## Point defects in crystals that contain scandium: calculated maximum gap near the Fermi level and distance to the site's neighbours

For 11 point defects in crystals that contain scandium, the maximum gap near the Fermi level and distance to the site's neighbours were calculated with PBE, using VASP. The results are given in the following table.

| crystal | crystal structure | defect | max. gap near the Fermi level (eV) | mean distance to neighbours (Å) |
|---|---|---|---|---|
| Sc3InN4 | P4/mmm | O-doped, −2.4% biaxial strain in the (001) plane, cell of 32 atoms | 0.51 | 2.3103 |
| ScNiSb | half-Heusler | Si-doped, cell of 24 atoms | 0.26 | 2.5584 |
| ScAl4InN6 | Cm | 8.33% Cd | 2.14 | 2.2116 |
| ScGaIn2O6 | R3 | Cd-doped, cell of 40 atoms | 1.89 | 2.2775 |
| Sc5InN6 | Cmmm | O-doped, cell of 24 atoms | 0.48 | 2.3257 |
| YSc2In2N5 | R3m | 20% C | 0.40 | 2.4339 |
| Y2Sc2InN5 | R3m | 12.5% Ti | 0.58 | 2.2285 |
| Ba2ScNbO6 | Fm-3m | Hf-doped, cell of 40 atoms | 2.72 | 2.0836 |
| Sc3GaN4 | R-3m | Hg-doped, cell of 32 atoms | 0.34 | 2.3444 |
| LaScSi2O7 | C2 | 7.14% N | 2.77 | 1.7174 |
| Sc3Al2N5 | R-3m | 16.7% Mg | 0.46 | 2.2193 |

- Of the crystals in the table, LaScSi2O7 with 7.14% N had the largest maximum gap near the Fermi level, at 2.77 eV, and Si-doped ScNiSb the smallest, at 0.26 eV.
- In most cases, a larger maximum gap near the Fermi level was accompanied by a smaller distance to the site's neighbours.
- An exception to this tendency was O-doped Sc3InN4: its maximum gap near the Fermi level was larger than that of Sc3Al2N5 with 16.7% Mg (0.51 eV against 0.46 eV), yet its distance to the site's neighbours was larger (2.3103 Å against 2.2193 Å).
- For the rest of the table the mean maximum gap near the Fermi level was 0.65 eV, whereas for the 3 crystals that contain oxygen it was 2.46 eV.